Using VASP 6.6.1 with DD-PBE0, we computed the band gaps of 17 crystals of three elements. The table summarizes the results. The structures had been relaxed beforehand with HSE06. Mean atomic mass is set by the formula alone and is not a calculated quantity.

| crystal | structure | mean atomic mass (u) | band gap (eV) |
|---|---|---|---|
| BiFeO3 | R3c | 62.6 | 2.1 |
| ZrTiO4 | I-4m2 | 33.8 | 3.9 |
| KTaO3 | cubic perovskite | 53.6 | 3.6 |
| SrCaF4 | P4/mmm | 33.9 | 12.2 |
| CaSn2O5 | C2/c | 44.7 | 4.0 |
| Mg3BeC2 | Pn-3m | 17.7 | 1.4 |
| SrCaF4 | P4/nmm | 33.9 | 12.2 |
| HfSiO4 | I4_1/amd | 45.1 | 8.0 |
| Zn2SiO4 | I-42d | 31.8 | 5.8 |
| GaAsO3 | R3m | 38.5 | 5.0 |
| TiSnO4 | I-4m2 | 38.4 | 4.2 |
| InAsO3 | R3m | 47.5 | 5.1 |
| Na2CO3 | P6_3/mcm | 17.7 | 9.0 |
| HfTiO4 | I-4m2 | 48.4 | 4.0 |
| MgBe7C4 | P-43m | 11.3 | 1.8 |
| SrSnO3 | Imma | 50.9 | 4.0 |
| MgSiP2 | I-42d | 28.6 | 1.9 |

No clear link between band gap and mean atomic mass appears in these data. Mean band gap: 9.5 eV for the 3 crystals that contain calcium, 4.3 eV for the others.